### Results for crystals that contain nitrogen: volume per atom and density

Below are the calculated volume per atom and density of 11 crystals that contain nitrogen. The calculations used PET-OMAD-S+D3(BJ) as implemented in UPET. The mean atomic mass is not a result of the calculations, but follows directly from the chemical formula.

| crystal | structure | volume per atom (Å³) | mean atomic mass (u) | density (g/cm³) |
|---|---|---|---|---|
| Ga3InN4 | Cm | 12.16 | 47.50 | 6.488 |
| Y3Sc2N5 | R-3m | 12.70 | 42.67 | 5.577 |
| InAlN2 | P-6m2 | 12.33 | 42.45 | 5.716 |
| ZnGeN2 | R-3m | 9.26 | 41.51 | 7.446 |
| YSc2Ga2N5 | Imm2 | 10.99 | 38.83 | 5.870 |
| YSc2N3 | C2/m | 11.93 | 36.81 | 5.123 |
| AlIn2B3N6 | P-6 | 12.30 | 31.09 | 4.197 |
| InB3P2N2 | Pmm2 | 13.35 | 29.65 | 3.689 |
| Si2GeN4 | Pm | 10.94 | 26.40 | 4.009 |
| GaB5P2N4 | Cm | 12.17 | 20.15 | 2.750 |
| B4PN3 | Imm2 | 10.44 | 14.53 | 2.310 |

No clear connection between mean atomic mass and volume per atom can be seen among these crystals. The largest volume per atom in the table belongs to InB3P2N2 (13.35 Å³), the smallest to ZnGeN2 (9.26 Å³). The mean volume per atom is 12.54 Å³ for the 4 crystals that contain indium and 11.20 Å³ for all other entries.